The table lists density of states near the Fermi level and net spin moment per atom for 7 films with (010) faces. All values were calculated with LDA in GPAW. Structures come from an earlier relaxation with PBE.

| crystal | crystal structure | film | DOS within 0.2 eV of the Fermi level (states/eV per atom) | net moment per atom (μB) |
|---|---|---|---|---|
| HfTi2TaSi4(010) | – | 10 Å, Ta at the surface | 0.72 | 0.0 |
| CoNi2Ge3(010) | – | 10 Å, Co at the surface | 0.58 | 0.0 |
| ScMnAu4(010) | C2/m | 5.4 Å | 0.67 | 0.8 |
| Cr2AsP(010) | – | 7 Å, P at the surface | 0.82 | 1.2 |
| CrAs(010) | – | 7 Å, As at the surface | 0.82 | 1.3 |
| Cr2SbAs(010) | – | 7 Å, Sb at the surface | 0.80 | 1.3 |
| Co9Cu(010) | Amm2 | 6.3 Å | 1.24 | 1.6 |

Co9Cu(010) has the highest density of states near the Fermi level in the table, 1.24 states/eV per atom. CoNi2Ge3(010) has the lowest, 0.58 states/eV per atom. Mostly, the net spin moment per atom is larger in crystals whose density of states near the Fermi level is higher. Cr2AsP(010) and Cr2SbAs(010) go against this. Cr2AsP(010) has the higher density of states near the Fermi level (0.82 states/eV per atom against 0.80 states/eV per atom), yet its net spin moment per atom is smaller: 1.2 μB against 1.3 μB.